**Crystals of space group Amm2: band gaps**

The numbers below are calculated, not measured: band gaps for 6 crystals of space group Amm2, obtained with G0W0@LDA in ABINIT. Before these calculations, the structures had been relaxed with a different method, PBE. Keep in mind that the mean atomic mass comes from the formula, not from the calculations.

```
crystal,mean atomic mass (u),band gap (eV)
BaTiO3,46.64,4.1
RbTaO3,62.88,4.0
KNbO3,36.00,3.8
SrTiO3,36.70,3.7
KTaO3,53.61,3.6
GeSnO3,47.87,2.4
```

Sorting by mean atomic mass doesn't put the band gap values in any recognisable order for this table. If you sort by band gap, BaTiO3 comes out on top with 4.1 eV and GeSnO3 at the bottom with 2.4 eV.